**Calculated effective electron mass, formation energy and minimum direct gap of crystals of space group Pmm2**

Below are 9 crystals of space group Pmm2 with their effective electron mass, formation energy and minimum direct gap, each calculated with PBE+D3(BJ) using CP2K.

\begin{tabular}{lrrr}
\hline
crystal & electron mass (mₑ) & formation energy (eV/atom) & minimum direct gap (eV) \\
\hline
CdPbTeSe & 0.273 & -0.2812 & 1.3 \\
Al4SbAs3 & 0.200 & -0.3156 & 0.9 \\
Cd3HgSe2S2 & 0.043 & -0.4981 & 0.3 \\
ZnCdTeSe & 0.064 & -0.5327 & 0.5 \\
SrZnAsI & 0.206 & -0.7277 & 1.5 \\
CaZnAsI & 0.209 & -0.7325 & 1.6 \\
SrCaPI & 0.318 & -1.1677 & 1.1 \\
CaSn2PbO6 & 0.246 & -1.7304 & 1.8 \\
SrSn2PbO6 & 0.222 & -1.7761 & 1.7 \\
\hline
\end{tabular}

The formation energy and the minimum direct gap mostly run in opposite directions: a higher formation energy usually comes with a smaller minimum direct gap. Against the trend, the minimum direct gap of CdPbTeSe is larger than that of ZnCdTeSe, 1.3 eV against 0.5 eV, although its formation energy is higher, -0.2812 eV/atom against -0.5327 eV/atom. Likewise, SrZnAsI has a higher formation energy than SrCaPI (-0.7277 eV/atom against -1.1677 eV/atom) and still a larger minimum direct gap (1.5 eV against 1.1 eV). A mean formation energy of -0.4373 eV/atom holds for the 3 crystals that contain selenium, against -1.0750 eV/atom for the rest. Of all entries, CdPbTeSe has the highest formation energy (-0.2812 eV/atom) and SrSn2PbO6 the lowest formation energy (-1.7761 eV/atom).